Data for point defects in crystals that contain chlorine: outward shift of the neighbours and gap between filled and empty levels

This table holds calculated outward shift of the neighbours and gap between filled and empty levels for 10 point defects in crystals that contain chlorine. I ran the calculations in VASP 6.6.1 at the PBE level.

```
crystal     crystal structure                                              defect  mean outward shift of neighbours (Å)  gap between filled and empty levels (eV)
Cd2HgCl6                    –  Cl vacancy (next to 3 Cd), sheet, cell of 26 atoms                                  0.35                                       0.0
Li2MnCl4               I4/mmm          Cl vacancy (5-fold site), cell of 27 atoms                                  0.25                                       0.0
TlCl                rock salt                        Tl vacancy, cell of 31 atoms                                  0.10                                       0.0
Cs2CrAgCl6              P-3m1                        Cl vacancy, cell of 29 atoms                                  0.05                                       0.5
KLaCl4                   R-3m         Cl vacancy (10-fold site), cell of 23 atoms                                 −0.10                                       0.2
Li2BrCl                  R-3m                 Cl-on-Br antisite, cell of 28 atoms                                 −0.11                                       5.1
Li3BrCl2                 P3m1   Cl-on-Br antisite (site 1 of 2), cell of 36 atoms                                 −0.13                                       5.0
Mg2PCl                   P3m1                        Cl vacancy, cell of 35 atoms                                 −0.22                                       0.3
CsRbICl                  P4mm                  Cl-on-I antisite, cell of 32 atoms                                 −0.23                                       4.0
CsRbCl2O6                 R3m          Cl vacancy (site 2 of 2), cell of 29 atoms                                 −0.48                                       1.2
```

The outward shift of the neighbours of the Cl vacancy in Cd2HgCl6, 0.35 Å, is the largest in the table, and that of the Cl vacancy in CsRbCl2O6, −0.48 Å, is the smallest. The gap between filled and empty levels and the outward shift of the neighbours tend to move in opposite directions, with some exceptions. I note the Cl-on-Br antisite in Li2BrCl and the Cl vacancy in CsRbCl2O6 as one departure from the rule. The gap between filled and empty levels of the Cl-on-Br antisite in Li2BrCl (5.1 eV) is larger than that of the Cl vacancy in CsRbCl2O6 (1.2 eV), and still its outward shift of the neighbours, −0.11 Å, is larger than −0.48 Å.